A table of electron affinity, ionisation energy and minimum direct gap for sheets that contain sulfur

Let me start with what is in the table: 8 sheets that contain sulfur and their electron affinity, ionisation energy and minimum direct gap, each value from a GPAW calculation with MS2. One thing to keep in mind is that the structures were relaxed beforehand with a different method, PBE+D3(BJ).

```
crystal                   form  electron affinity (eV)  ionisation energy (eV)  minimum direct gap (eV)
Sb2S3                 2 layers                    5.10                    5.66                     0.56
InS      turned 180°, S over S                    4.51                    6.39                     1.92
MoS2              single layer                    4.33                    6.10                     1.77
GaInSeS               3 layers                    4.58                    5.86                     1.32
SnS2     turned 180°, S over S                    5.17                    7.03                     2.11
GaS        parallel, S over Ga                    3.89                    6.17                     2.69
PtS2     turned 180°, S over S                    4.62                    6.26                     1.77
GaSBr                 2 layers                    4.87                    6.65                     1.86
```

Most of the time, the crystal with the larger minimum direct gap is also the one with the higher ionisation energy. One exception is GaS against GaSBr: GaS has the larger minimum direct gap (2.69 eV against 1.86 eV), yet its ionisation energy is lower, 6.17 eV against 6.65 eV. If we look down the minimum direct gap column, GaS has the largest minimum direct gap, 2.69 eV, while Sb2S3 has the smallest minimum direct gap, 0.56 eV.